The densities of states near the Fermi level in this table belong to 12 crystals of three elements and result from calculations with WC in Elk 10.4.9. A separate r2SCAN relaxation fixed the crystal structures before this step. The formula alone fixes the mean atomic mass, so this column does not come from the calculations.

```
crystal   structure  DOS within 0.2 eV of the Fermi level (states/eV per atom)  mean atomic mass (u)
TaNbGa6      P4/mmm                                                       0.16                    87
CoIrSi4      P4/mmm                                                       0.33                    61
Zr2WSi2      P4/mbm                                                       0.34                    84
Ga2TeS       P4/mmm                                                       0.35                    75
BaRu2As2     I4/mmm                                                       0.37                    98
ScGaPt2     Heusler                                                       0.45                   126
HfW2C3        P-3m1                                                       0.45                    97
ScInPt2     Heusler                                                       0.46                   137
Sc2AsTe        R-3m                                                       0.48                    73
Hg2TeS       P4/mmm                                                       0.52                   140
TaWGe        P4/nmm                                                       0.68                   146
TiRu5W4      P4/mmm                                                       0.86                   129
```

You can see a tendency for the density of states near the Fermi level to be higher where the mean atomic mass is higher. The tendency breaks for BaRu2As2 and Sc2AsTe. With 98 u against 73 u, the mean atomic mass of BaRu2As2 is higher, yet its density of states near the Fermi level (0.37 states/eV per atom) is lower than that of Sc2AsTe (0.48 states/eV per atom). If you average the density of states near the Fermi level over the 4 crystals that contain tungsten, you get 0.58 states/eV per atom. For the remaining crystals you get 0.39 states/eV per atom.